A table of effective electron mass and band gap for crystals of four elements

For 8 crystals of four elements, we calculated the effective electron mass and band gap using r2SCAN as implemented in GPAW, and the results are collected here. The mean atomic mass is set by the formula, not by the calculations.

\begin{tabular}{lrrrr}
\hline
crystal & structure & mean atomic mass (u) & electron mass (mₑ) & band gap (eV) \\
\hline
ZnAg2GeS4 & I-42m & 60.25 & 0.2 & 0.980 \\
ScAgTeS & I2\_12\_12\_1 & 78.12 & 0.7 & 1.359 \\
Al2GaInS6 & R3 & 43.09 & 0.2 & 2.167 \\
SrTiAl2O6 & R32 & 28.54 & 1.5 & 2.179 \\
BaSrZr2O6 & Pmma & 50.34 & 0.6 & 3.948 \\
HfSi2GeO8 & P2 & 36.27 & 0.6 & 4.463 \\
Ca2ZrHfO6 & R3m & 44.59 & 0.6 & 4.468 \\
CsAlSiO4 & P6\_3 & 36.00 & 0.4 & 5.449 \\
\hline
\end{tabular}

For the 3 crystals that contain sulfur, the effective electron mass averages 0.4 mₑ. The other crystals average 0.7 mₑ. Here the effective electron mass and the mean atomic mass appear largely unrelated.